# Point defects in crystals that contain iron: maximum atomic spin moment and density of states near the Fermi level

10 point defects in crystals that contain iron. Columns: maximum atomic spin moment and density of states near the Fermi level. Values calculated with PBEsol, run in GPAW.

| crystal | crystal structure | defect | max. spin moment of an atom (μB) | DOS within 0.4 eV of the Fermi level (states/eV per atom) |
|---|---|---|---|---|
| Al2FeB6 | C2/m | B vacancy (site 1 of 3), cell of 26 atoms | 1.739 | 0.3 |
| Fe3O4 | Fd-3m | Co-doped, cell of 28 atoms | 3.400 | 0.6 |
| Fe3Sn | P6_3/mmc | Sn vacancy, cell of 23 atoms | 2.339 | 0.8 |
| SrFe2As2 | I4/mmm | As-on-Fe antisite, cell of 25 atoms | 0.853 | 0.8 |
| Fe2NiPd | P4/mmm | 25% Co | 2.699 | 0.8 |
| FeCo2WSb2 | Pmma | Sb vacancy (next to 5 Co, 4 Fe and 2 W), cell of 23 atoms | 2.402 | 1.0 |
| ZrFe2 | cubic Laves | Pt-doped, cell of 24 atoms | 1.741 | 1.0 |
| FeCo7 | P4/mmm | 14.3% Au | 2.423 | 1.2 |
| MnFe | CsCl type | Fe vacancy, cell of 31 atoms | 1.612 | 1.4 |
| FeCo | P3m1 | 16.7% Ni | 2.173 | 1.4 |

No clear relation between maximum atomic spin moment and density of states near the Fermi level in this table. Co-doped Fe3O4 has the largest maximum atomic spin moment in the table, 3.400 μB. The As-on-Fe antisite in SrFe2As2 has the smallest, 0.853 μB.